**The band gap, electron affinity and surface energy of films with (11-20) faces that contain arsenic**

Below are the band gap, electron affinity and surface energy of 13 films with (11-20) faces that contain arsenic. None of these numbers comes from experiment. They were all calculated in VASP 6.6.1 at the PBE level.

| crystal | crystal structure | film | band gap (eV) | electron affinity (eV) | surface energy (J/m²) |
|---|---|---|---|---|---|
| CaZn2As2(11-20) | P-3m1 | 4.2 Å | 1.50 | 3.1 | 0.5 |
| AlGa3SbAs3(11-20) | P3m1 | 4.1 Å | 1.70 | 3.7 | 0.4 |
| GaIn2Sb2As(11-20) | P3m1 | 4.5 Å | 1.15 | 3.8 | 0.3 |
| GaAlAs2(11-20) | P3m1 | 10.1 Å | 1.34 | 3.9 | 0.6 |
| Ga4InAs2P3(11-20) | R3m | 8.0 Å | 1.24 | 3.9 | 0.5 |
| InAs(11-20) | wurtzite | 6.5 Å | 1.07 | 4.1 | 0.4 |
| Al2SbAs(11-20) | R3m | 8.5 Å | 0.92 | 4.1 | 0.5 |
| Al3AsP2(11-20) | P3m1 | 7.9 Å | 1.30 | 4.3 | 0.8 |
| GaInAsN(11-20) | P3m1 | 7.4 Å | 0.30 | 4.4 | -0.2 |
| AlGa3Sb2As2(11-20) | P3m1 | 6.3 Å | 0.49 | 4.5 | 0.4 |
| Ga2InAs2P(11-20) | P3m1 | 6.2 Å | 0.50 | 4.6 | 0.5 |
| Al2Ga2Sb3As(11-20) | R3m | 6.5 Å | 0.15 | 4.7 | 0.5 |
| Ga4SbAsP2(11-20) | R3m | 6.1 Å | 0.31 | 4.7 | 0.6 |

Now compare electron affinity and band gap. Crystals with a larger electron affinity mostly have a smaller band gap. This is a tendency, not a strict rule. Here is a case that breaks the rule. Al3AsP2(11-20) has an electron affinity of 4.3 eV, GaIn2Sb2As(11-20) one of 3.8 eV. So the electron affinity is larger for Al3AsP2(11-20). Its band gap is 1.30 eV, though, and that is larger than 1.15 eV for GaIn2Sb2As(11-20). Look also at Ga2InAs2P(11-20) and GaInAsN(11-20). Here Ga2InAs2P(11-20) has the larger electron affinity of the two, with 4.6 eV against 4.4 eV. Still, its band gap of 0.50 eV is larger than the 0.30 eV found for GaInAsN(11-20).